A table of maximum atomic spin moment and maximum gap near the Fermi level for germanium vacancies

Here we look at 10 germanium vacancies. Their maximum atomic spin moment and maximum gap near the Fermi level, given in the table, come from calculations with PBE carried out in the unnamed code.

| crystal | crystal structure | defect | max. spin moment of an atom (μB) | max. gap near the Fermi level (eV) |
|---|---|---|---|---|
| Si2GeO6 | C2 | Ge vacancy, cell of 35 atoms | 0.662 | 3.4 |
| Mg2GeSnO6 | R3 | Ge vacancy, cell of 39 atoms | 0.528 | 2.5 |
| SiGe5N8 | Pm | Ge vacancy (site 4 of 5), cell of 41 atoms | 0.636 | 1.7 |
| MgZnGe4O10 | Amm2 | Ge vacancy (site 2 of 2), cell of 47 atoms | 0.822 | 1.5 |
| GeSnO4 | P2_1/c | Ge vacancy, cell of 35 atoms | 0.450 | 1.1 |
| ZnCdGeSnO6 | R3 | Ge vacancy, cell of 39 atoms | 0.476 | 0.9 |
| GeC7 | P-43m | Ge vacancy, cell of 63 atoms | 0.229 | 0.9 |
| GeSnS4 | – | Ge vacancy, sheet, cell of 23 atoms | 0.377 | 0.7 |
| SiGe4SnN8 | R3m | Ge vacancy (4-fold site), cell of 27 atoms | 0.603 | 0.7 |
| K2GeAs2 | Ibam | Ge vacancy, cell of 29 atoms | 0.317 | 0.5 |

The maximum gap near the Fermi level ranges from 0.5 eV for the Ge vacancy in K2GeAs2 up to 3.4 eV for the Ge vacancy in Si2GeO6. The maximum atomic spin moment and the maximum gap near the Fermi level tend to rise together: where the maximum atomic spin moment is larger, the maximum gap near the Fermi level is usually larger too.

The Ge vacancy in SiGe4SnN8 and the Ge vacancy in GeSnO4 go against this tendency. The Ge vacancy in SiGe4SnN8 has the larger maximum atomic spin moment (0.603 μB against 0.450 μB), yet its maximum gap near the Fermi level is smaller: 0.7 eV against 1.1 eV. The same kind of reversal occurs for the Ge vacancy in MgZnGe4O10 relative to the Ge vacancy in Mg2GeSnO6. Here the Ge vacancy in MgZnGe4O10 is the crystal with the larger maximum atomic spin moment, 0.822 μB as opposed to 0.528 μB, while its maximum gap near the Fermi level turns out to be smaller than that of the Ge vacancy in Mg2GeSnO6 (1.5 eV against 2.5 eV). The 5 crystals that contain oxygen have a mean maximum gap near the Fermi level of 1.9 eV, while the others average 0.9 eV.